Computed shear modulus, volume per atom and net spin moment per atom in crystals that contain bismuth

The table below lists the shear modulus, volume per atom and net spin moment per atom of 8 crystals that contain bismuth. I calculated all values with r2SCAN in the unnamed code.

\begin{tabular}{lrrr}
\hline
crystal & shear modulus (GPa) & volume per atom (Å³) & net moment per atom (μB) \\
\hline
Gd4BiSbN4 (P4/mmm) & 18.8 & 21.7 & 2.46 \\
Gd4BiSbO4 (P4/mmm) & 34.7 & 20.6 & 2.80 \\
DyPtBi (half-Heusler) & 43.6 & 25.2 & 1.63 \\
LaScFeBiO6 (R3) & 63.6 & 12.9 & 0.50 \\
Sr2FeBiO6 (Fm-3m) & 78.3 & 13.3 & 0.50 \\
CrBiO3 (R32) & 44.6 & 12.8 & 0.60 \\
ScFeBi2O6 (R3) & 38.7 & 13.2 & 0.50 \\
Gd4BiSbO4 (Pmmn) & 35.0 & 20.5 & 2.80 \\
\hline
\end{tabular}

Of all entries, Sr2FeBiO6 has the highest shear modulus, at 78.3 GPa, and Gd4BiSbN4 the lowest, at 18.8 GPa. On the whole, net spin moment per atom falls as shear modulus rises in this table, though not in every case. Among the exceptions I count CrBiO3 and ScFeBi2O6. Here the crystal with the higher shear modulus, CrBiO3 (44.6 GPa against 38.7 GPa), has the larger net spin moment per atom (0.60 μB against 0.50 μB).